## Point defects in crystals that contain tin compared by maximum atomic spin moment and maximum gap near the Fermi level

We calculate the maximum atomic spin moment and maximum gap near the Fermi level of 6 point defects in crystals that contain tin with PBEsol+D3(BJ), using SIESTA, and collect the results in the table below. The calculations start from structures relaxed with PBE.

```
crystal     crystal structure                        defect  max. spin moment of an atom (μB)  max. gap near the Fermi level (eV)
Sn3N4                   Fd-3m    Al-doped, cell of 28 atoms                              0.12                                 0.3
Mg4Si3SnN8                 C2    Ga-doped, cell of 32 atoms                              0.12                                 2.6
Si2SnO6                    C2    Ga-doped, cell of 36 atoms                              0.15                                 3.1
Mg2SiSnN4                  C2    Al-doped, cell of 32 atoms                              0.19                                 2.3
SnO2                 P4_2/mnm  Sn vacancy, cell of 23 atoms                              0.65                                 0.7
GeSnO4                   Cmmm     N-doped, cell of 24 atoms                              0.70                                 0.4
```

Knowing the maximum gap near the Fermi level of a crystal here says little about its maximum atomic spin moment. Crystals that contain silicon, 3 in number, reach a mean maximum gap near the Fermi level of 2.7 eV, while the others reach 0.5 eV. The maximum gap near the Fermi level ranges from 0.3 eV for Al-doped Sn3N4 to 3.1 eV for Ga-doped Si2SnO6.